For this exercise we took 12 oxygen vacancies and calculated their outward shift of the neighbours and defect formation energy with SevenNet-l3i5, using SevenNet 0.13.0. The results are in the table.

```
crystal      crystal structure                                                               defect  mean outward shift of neighbours (Å)  defect formation energy (eV)
ZnSb2O4               P4_2/mbc                  O vacancy (next to 2 Sb and 1 Zn), cell of 27 atoms                                  −0.1                           3.6
AlGa3O6                     R3                            O vacancy (site 2 of 2), cell of 39 atoms                                  −0.1                           5.0
NaRhO2                    R-3m  O vacancy, −3% biaxial strain in the (0001) plane, cell of 27 atoms                                  −0.2                           3.1
SiGeSn2O8                 Cmm2                            O vacancy (site 3 of 4), cell of 23 atoms                                  −0.2                           4.0
AlInCuO4                   R3m                  O vacancy (next to 1 Cu and 3 In), cell of 27 atoms                                   0.0                           3.2
BaSr7Ti8O24              Pm-3m                            O vacancy (site 1 of 2), cell of 39 atoms                                   0.1                           5.0
La2O3                    P-3m1                            O vacancy (4-fold site), cell of 29 atoms                                   0.0                           0.6
Zr3HfO8                   Amm2                            O vacancy (site 5 of 6), cell of 23 atoms                                   0.0                           6.3
SiGeO4                  C222_1                            O vacancy (site 1 of 2), cell of 23 atoms                                  −0.3                           4.0
OsO2                    rutile                                          O vacancy, cell of 23 atoms                                   0.0                           4.1
AlAgO2                    R-3m                                          O vacancy, cell of 27 atoms                                   0.1                           4.0
Ga3PO7                     R3m                            O vacancy (2-fold site), cell of 32 atoms                                  −0.2                           4.3
```

The defect formation energy was highest for the O vacancy in Zr3HfO8 at 6.3 eV and lowest for the O vacancy in La2O3 at 0.6 eV. Sorting the crystals by outward shift of the neighbours did not put the defect formation energy in any clear order.